**Crystals of the CsCl type: calculated lattice parameter a and density**

Using UPET 0.3.1 at the PET-OMat-S+D3(BJ) level, the lattice parameter a and density were computed for 10 crystals of the CsCl type, and the table below reports them. No calculation is needed for the mean atomic mass, since it follows from the formula alone.

| crystal | mean atomic mass (u) | a (Å) | density (g/cm³) |
|---|---|---|---|
| RbCl | 60.5 | 3.93 | 3.3 |
| NaCl | 29.2 | 3.43 | 2.4 |
| SrSe | 83.3 | 3.77 | 5.2 |
| BaSe | 108.2 | 3.96 | 5.8 |
| RbBr | 82.7 | 4.11 | 4.0 |
| CsAu | 164.9 | 4.24 | 7.2 |
| CsF | 76.0 | 3.66 | 5.2 |
| CsBr | 106.4 | 4.31 | 4.4 |
| CsI | 129.9 | 4.57 | 4.5 |
| CaSe | 59.5 | 3.60 | 4.3 |

Among all entries, CsI shows the largest lattice parameter a and NaCl the smallest lattice parameter a, with values of 4.57 Å and 3.43 Å respectively. For most pairs of crystals in the table, the one whose mean atomic mass is higher also has the larger lattice parameter a. Not every pair fits the tendency. The mean atomic mass of SrSe (83.3 u) is higher than that of RbCl (60.5 u), but the lattice parameter a of SrSe, 3.77 Å, is smaller than the 3.93 Å found for RbCl. The lattice parameter a grows steadily through the series CaSe 3.60 Å, SrSe 3.77 Å, BaSe 3.96 Å, where one element is replaced by the next one down its group.